Density of states near the Fermi level, formation energy and mean nearest-neighbour distance for a set of crystals of three elements

Set out below are the density of states near the Fermi level, formation energy and mean nearest-neighbour distance of 8 crystals of three elements. Every value was calculated with VASP, using PBEsol.

<table>
<tr><th>crystal</th><th>structure</th><th>DOS within 0.2 eV of the Fermi level (states/eV per atom)</th><th>formation energy (eV/atom)</th><th>mean nearest-neighbour distance (Å)</th></tr>
<tr><td>La6MgAl</td><td>P4/mmm</td><td>1.275</td><td>-0.11</td><td>3.4564</td></tr>
<tr><td>GdNi2Si3</td><td>P6/mmm</td><td>0.459</td><td>-0.72</td><td>2.4758</td></tr>
<tr><td>Ca4SnAs</td><td>I4mm</td><td>0.893</td><td>-0.73</td><td>3.0761</td></tr>
<tr><td>Al3NiRu3</td><td>Cm</td><td>0.695</td><td>-0.43</td><td>2.4985</td></tr>
<tr><td>TiNb4N5</td><td>C2/m</td><td>0.414</td><td>-1.37</td><td>2.1410</td></tr>
<tr><td>YAg3Si2</td><td>P6/mmm</td><td>0.403</td><td>-0.15</td><td>2.6962</td></tr>
<tr><td>Co3Ni3Ru2</td><td>P-4m2</td><td>1.585</td><td>0.15</td><td>2.4981</td></tr>
<tr><td>TiNbMo2</td><td>C2/m</td><td>1.086</td><td>-0.08</td><td>2.6954</td></tr>
</table>

Of the crystals in the table, Co3Ni3Ru2 has the highest density of states near the Fermi level, at 1.585 states/eV per atom, and YAg3Si2 the lowest, at 0.403 states/eV per atom. There is a general tendency for the formation energy to be higher in those crystals whose density of states near the Fermi level is higher. Compare Ca4SnAs with YAg3Si2: the density of states near the Fermi level is higher for Ca4SnAs (0.893 states/eV per atom, against 0.403 states/eV per atom), whereas the formation energy is lower (-0.73 eV/atom, against -0.15 eV/atom).